Crystals that contain copper: elastic constant C12 and elastic constant C33

This table holds elastic constant C12 and elastic constant C33 for 7 crystals that contain copper. The calculations used PET-OMat-S as implemented in UPET 0.3.1. These calculations do not show whether all of these crystals can be made. Some exist only on paper.

\begin{tabular}{lrr}
\hline
crystal & C12 (GPa) & C33 (GPa) \\
\hline
MgCuPCl (P4/mmm) & 80 & 185.78 \\
Na2LiCuTe2 (P-6m2) & 28 & 22.44 \\
Ti2Nb2Cu5Ag (P4mm) & 152 & 211.19 \\
AlCuPt2 (P3m1) & 135 & 316.92 \\
Ti3NbCu2 (P4/mmm) & 133 & 147.21 \\
Co2NiCu (P-6m2) & 157 & 330.52 \\
Co3Cu3Sn2 (R-3m) & 136 & 206.29 \\
\hline
\end{tabular}

A higher elastic constant C33 tends to go with a higher elastic constant C12. MgCuPCl is an exception. Its elastic constant C33 is higher than that of Ti3NbCu2 (185.78 GPa against 147.21 GPa), but its elastic constant C12 is lower (80 GPa against 133 GPa). The highest elastic constant C12 is found for Co2NiCu (157 GPa), the lowest elastic constant C12 for Na2LiCuTe2 (28 GPa).